Below are the mean nearest-neighbour distance and net spin moment per atom of 10 crystals of space group P-4m2. None of these numbers are measured. They come from PBEsol calculations done in the unnamed plane-wave code.

```
crystal     mean nearest-neighbour distance (Å)  net moment per atom (μB)
Fe2Co3Ni3                                2.4514                      1.49
Fe3Co2Pt3                                2.5893                      1.59
V3C2F                                    2.0793                      0.25
ZnCuO2                                   1.9534                      0.19
ZnNiO2                                   1.9303                      0.00
Cr3AgN                                   2.0921                      0.00
TaVO4                                    1.9804                      0.33
Y2MnCoPb2                                2.8178                      0.71
ZnCoO2                                   1.9439                      0.00
La2MnFeSi2                               2.5716                      0.33
```

Crystals with a larger net spin moment per atom tend to have a larger mean nearest-neighbour distance as well, though this is a tendency rather than a strict rule. ZnCuO2 goes against this. Its net spin moment per atom is larger than that of Cr3AgN (0.19 μB against 0.00 μB), yet its mean nearest-neighbour distance is smaller (1.9534 Å against 2.0921 Å). If you take only the 3 crystals that contain iron, their mean net spin moment per atom is 1.14 μB. For the others it is 0.21 μB.